## Films with (110) faces: electron affinity, surface energy and mean nearest-neighbour distance

The electron affinity, surface energy and mean nearest-neighbour distance shown below were computed for 8 films with (110) faces using PBEsol in VASP.

| crystal | crystal structure | film | electron affinity (eV) | surface energy (J/m²) | mean nearest-neighbour distance (Å) |
|---|---|---|---|---|---|
| AlCuTe2(110) | I-42d | 6.4 Å | 5.00 | 0.37 | 2.55 |
| NbCoPb(110) | half-Heusler | 10.6 Å | 4.30 | 2.03 | 2.50 |
| HfTiO4(110) | Pmc2_1 | 10.7 Å | 4.27 | 0.52 | 1.87 |
| Ta2O5(110) | Cmmm | 11.0 Å | 4.21 | 0.70 | 1.91 |
| PbS(110) | rock salt | 8.3 Å | 3.39 | 0.36 | 2.73 |
| HfC(110) | zinc blende | 7.1 Å | 3.06 | 2.15 | 2.09 |
| RbBr(110) | CsCl type | 11.5 Å | 1.56 | 0.17 | 3.49 |
| CsBr(110) | CsCl type | 12.0 Å | 1.28 | 0.15 | 3.63 |

In most cases, a crystal with a higher surface energy than another has a smaller mean nearest-neighbour distance. Among the departures from this tendency is NbCoPb(110). Its surface energy of 2.03 J/m² exceeds the 0.52 J/m² of HfTiO4(110), whereas its mean nearest-neighbour distance (2.50 Å) is larger than the 1.87 Å found for HfTiO4(110). Of all entries, HfC(110) shows the highest surface energy and CsBr(110) the lowest.